Crystals of four elements: band gap and effective hole mass

The table gives band gap and effective hole mass for 14 crystals of four elements, calculated with r2SCAN in the unnamed code.

| crystal | band gap (eV) | hole mass (mₑ) |
|---|---|---|
| LiV2HO6 (R3) | 2.4 | 2.894 |
| ZrHfTi2O8 (Cmm2) | 2.7 | 2.350 |
| La2ScAlO6 (P4/mmm) | 3.4 | 0.775 |
| SiGe4SnN8 (R3m) | 2.1 | 0.731 |
| Hf3SnPb2O9 (P-3m1) | 2.6 | 0.518 |
| Na2Mg2SbP (Cm) | 0.8 | 0.411 |
| ZnAlPS (R3m) | 2.6 | 0.387 |
| MgGa2Te3Se (P1) | 2.0 | 0.371 |
| Sc4Al3InN8 (P2/m) | 1.2 | 0.355 |
| ZnAlPSe (R3m) | 2.5 | 0.334 |
| ScAgSeS (R3m) | 1.4 | 0.325 |
| Ca4BiAsO (I4mm) | 1.5 | 0.305 |
| Al4In3As4P3 (R3m) | 1.3 | 0.264 |
| Cd3HgTe3S (R3m) | 0.7 | 0.177 |

- The band gap is largest for La2ScAlO6 and smallest for Cd3HgTe3S.
- Where the band gap is larger, the effective hole mass is mostly larger too.
- The tendency fails for ZnAlPSe and Na2Mg2SbP: band gap 2.5 eV against 0.8 eV, effective hole mass 0.334 mₑ against 0.411 mₑ. The crystal with the larger band gap, ZnAlPSe, has the smaller effective hole mass.
- The tendency likewise fails for ZnAlPS against SiGe4SnN8: a larger band gap (2.6 eV against 2.1 eV) goes with a smaller effective hole mass (0.387 mₑ against 0.731 mₑ).

Whether every crystal here can actually be made is not shown by calculations of this kind. Some exist only on paper.